Young's modulus, mean nearest-neighbour distance, minimum optical phonon frequency and Debye temperature of crystals that contain nickel

The table lists the Young's modulus, mean nearest-neighbour distance, minimum optical phonon frequency and Debye temperature of 15 crystals that contain nickel, calculated with PET-OMat-S in UPET 0.3.1.

```
crystal      structure  Young's modulus (GPa)  mean nearest-neighbour distance (Å)  min. optical phonon at Γ (cm⁻¹)  elastic Debye temperature (K)
Ti4Al4NiCu3         Pm                  178.1                                2.540                               97                            500
CoNi2            P-3m1                  251.8                                2.471                              121                            494
Mn2CoNi5          Pmmm                  223.5                                2.503                              154                            474
Al5Co2NiIr2       P2/m                  230.8                                2.509                              106                            445
TiNi4W           F-43m                  248.9                                2.490                               69                            435
CoNiW2Si8         P2/m                  178.9                                2.333                              -72                            432
NiPdSi2           Pmm2                  143.1                                2.384                              143                            390
HfNiN2        I4_1/amd                  169.9                                2.165                              102                            377
MnFe3Ni2Pt2       Pmmm                  187.8                                2.581                               90                            356
Ni3Cu5Pt2         C2/m                  188.9                                2.553                               79                            353
Al4NiCu2Pt        Pmm2                  117.7                                2.558                               64                            337
Ni2CuMo          P-6m2                  127.8                                2.545                               97                            325
NiW               Pmm2                  202.0                                2.573                               53                            314
Ni3SiSn3            Cm                  113.8                                2.513                               80                            304
NiCu5Sn2          Amm2                  112.3                                2.606                               79                            298
```

Of all entries, CoNi2 has the highest Young's modulus, at 251.8 GPa, and NiCu5Sn2 the lowest Young's modulus, at 112.3 GPa. The Young's modulus and the Debye temperature tend to rise together: a higher Young's modulus usually comes with a higher Debye temperature. The tendency does not hold for NiW and NiPdSi2. Although NiW has a higher Young's modulus (202.0 GPa against 143.1 GPa), its Debye temperature is lower than that of NiPdSi2 (314 K against 390 K). Compare TiNi4W with Ti4Al4NiCu3 as well. Here the higher Young's modulus belongs to TiNi4W (248.9 GPa, while Ti4Al4NiCu3 has 178.1 GPa), and still TiNi4W shows a lower Debye temperature, namely 435 K against 500 K. On average, the Young's modulus is 221.2 GPa for the 4 crystals that contain cobalt and 162.8 GPa for the rest.

We write imaginary phonon frequencies as negative values in the table. When one appears, the structure is not stable in the form shown.